## Density, maximum zone-centre phonon frequency without LO shift and minimum optical phonon frequency across crystals of space group P3m1

For 7 crystals of space group P3m1, r2SCAN+D3(BJ) calculations in GPAW yield the density, maximum zone-centre phonon frequency without LO shift and minimum optical phonon frequency shown in the table.

| crystal | density (g/cm³) | max. phonon at Γ, no LO shift (cm⁻¹) | min. optical phonon at Γ (cm⁻¹) |
|---|---|---|---|
| LiAlS2 | 2.09 | 576 | 90.1 |
| Al3BAs2P2 | 3.27 | 683 | 70.9 |
| ZnBeS2 | 3.44 | 573 | 113.9 |
| LiInS2 | 3.45 | 425 | 58.6 |
| Mg3HgSe2S2 | 4.12 | 375 | 28.5 |
| In4Se3S | 5.31 | 269 | 20.1 |
| ZnHg2Te2S | 7.08 | 260 | 11.7 |

The density ranges from 2.09 g/cm³ for LiAlS2 up to 7.08 g/cm³ for ZnHg2Te2S. In general, where the maximum zone-centre phonon frequency without LO shift is higher, the density is lower. One exception is Al3BAs2P2 compared with LiAlS2. Its maximum zone-centre phonon frequency without LO shift is higher (683 cm⁻¹ against 576 cm⁻¹), while its density is higher (3.27 g/cm³ against 2.09 g/cm³).